Calculations with r2SCAN, performed in GPAW, provide the defect formation energy and density of states near the Fermi level of the 15 silicon vacancies gathered in the following table.

| crystal | crystal structure | defect | defect formation energy (eV) | DOS within 0.4 eV of the Fermi level (states/eV per atom) |
|---|---|---|---|---|
| TaSi4C5 | P3m1 | Si vacancy (site 2 of 4), cell of 39 atoms | 5.288 | 0.225 |
| Si5GeC4 | Cm | Si vacancy (site 3 of 5), cell of 29 atoms | 4.624 | 0.200 |
| Ti5Si3 | P6_3/mcm | Si vacancy, cell of 31 atoms | 4.092 | 0.757 |
| Si4GeSnC4 | P3m1 | Si vacancy (site 3 of 4), cell of 29 atoms | 4.049 | 0.193 |
| TaW2MoSi8 | P2/m | Si vacancy (next to 1 Mo, 5 Si, 2 Ta and 2 W), cell of 23 atoms | 2.863 | 0.336 |
| Si4Ge3Sn | P3m1 | Si vacancy (next to 4 Si), cell of 31 atoms | 2.785 | 0.175 |
| Si2Ge3Sn | P3m1 | Si vacancy (site 2 of 2), cell of 23 atoms | 2.505 | 0.186 |
| W2MoSi4Ge2 | Fmm2 | Si vacancy (next to 2 Ge, 3 Mo, 3 Si and 2 W), cell of 26 atoms | 2.437 | 0.345 |
| Hf5Si2C3 | R-3m | Si vacancy, cell of 29 atoms | 2.148 | 0.307 |
| Hf3TaSi8 | C222 | Si vacancy (next to 4 Hf, 9 Si and 1 Ta), cell of 23 atoms | 2.092 | 0.328 |
| SiGeSn | P3m1 | Si vacancy (next to 3 Ge and 1 Sn), cell of 23 atoms | 1.988 | 0.132 |
| Si7C | Amm2 | Si vacancy (site 2 of 5), cell of 31 atoms | 1.915 | 0.150 |
| Ti3IrSi4 | Pm | Si vacancy (site 4 of 4), cell of 31 atoms | 1.538 | 0.554 |
| Hf3Si2 | P4/mbm | Si vacancy, cell of 29 atoms | 1.443 | 0.682 |
| Si3C | R-3m | Si vacancy (next to 1 C), cell of 31 atoms | 0.310 | 0.160 |

Within this table, the density of states near the Fermi level and the defect formation energy show no clear relation to each other. Averaged over the 4 crystals that contain tin, the density of states near the Fermi level is 0.171 states/eV per atom, while the remaining crystals average 0.368 states/eV per atom.